Fermi velocity and volume per atom of crystals of space group P4/mmm

For 20 crystals of space group P4/mmm the Fermi velocity and volume per atom were computed with rSCAN, using VASP 6.6.1, and the results are listed below.

| crystal | mean Fermi velocity (×10⁵ m/s) | volume per atom (Å³) |
|---|---|---|
| NaPbO2 | 8.209 | 13.70 |
| ReW3 | 5.799 | 15.45 |
| ZrHfN2 | 10.264 | 11.73 |
| TaCoRu2 | 4.115 | 13.64 |
| NbRhIr2 | 6.358 | 14.73 |
| NbRu | 4.808 | 15.75 |
| Sc2PBr | 2.738 | 18.72 |
| LiCoO2 | 3.945 | 8.07 |
| TaCrC2 | 5.926 | 10.34 |
| LiLaAg2 | 5.304 | 23.35 |
| NbCoRu2 | 4.196 | 13.71 |
| AuSn | 12.435 | 21.72 |
| CoRu2W | 4.209 | 13.14 |
| VO2F | 2.695 | 12.44 |
| NiMo | 4.097 | 12.90 |
| TaNbRu2 | 4.222 | 15.85 |
| TaNbC2 | 8.856 | 11.24 |
| NbCo2Rh | 3.423 | 12.64 |
| NaCdO2 | 1.987 | 12.07 |
| AgAu | 12.887 | 17.37 |

At the top end of the Fermi velocity column sits AgAu with 12.887 ×10⁵ m/s. At the bottom end sits NaCdO2 with 1.987 ×10⁵ m/s. The Fermi velocity does not say much about the volume per atom here. The two do not follow any clear pattern. The Fermi velocity is almost identical for Sc2PBr (2.738 ×10⁵ m/s) and VO2F (2.695 ×10⁵ m/s), while the volume per atom is quite different: 18.72 Å³ against 12.44 Å³.